A table of change in volume per atom and substitution energy for point defects in crystals that contain carbon

The following table collects change in volume per atom and substitution energy for 12 point defects in crystals that contain carbon. These are calculated values, obtained with PBE using VASP 6.6.1.

| crystal | crystal structure | defect | change in volume (%) | substitution energy (eV) |
|---|---|---|---|---|
| V2CN | P4/mmm | W-doped, cell of 32 atoms | 1.4 | 1.56 |
| Si4SnC5 | R3m | As-doped, cell of 30 atoms | 4.7 | 2.52 |
| Hf2TiC3 | P-3m1 | Nb-doped, cell of 24 atoms | 0.6 | 0.04 |
| TiTaC2 | P4/mmm | Nb-doped, cell of 32 atoms | 0.0 | 0.17 |
| Hf2Ta2CN3 | P-6m2 | Zr-doped, cell of 32 atoms | 0.2 | −0.02 |
| SnC | rock salt | Ga-doped, cell of 32 atoms | −1.3 | 0.14 |
| ZrHf2BC2 | P3m1 | Ti-doped, cell of 24 atoms | −1.7 | 0.35 |
| SiC | P6_3mc | Al-doped, cell of 32 atoms | 1.0 | 1.62 |
| Ta3NbC4 | Cmmm | P-doped, cell of 32 atoms | 2.9 | 1.78 |
| Si3GePb3C5 | P3m1 | Sb-doped, cell of 36 atoms | −0.8 | −0.39 |
| Si2GeC | Cm | Sb-doped, cell of 32 atoms | 1.7 | 1.64 |
| Ti2CN | I4_1/amd | P-doped, cell of 32 atoms | 3.7 | 3.42 |

There is a tendency in the table for the substitution energy to be higher where the change in volume per atom is larger. Zr-doped Hf2Ta2CN3 and Ti-doped ZrHf2BC2 are one example that goes against this tendency. Zr-doped Hf2Ta2CN3 has the larger change in volume per atom (0.2 % against −1.7 %), but its substitution energy is lower: −0.02 eV against 0.35 eV.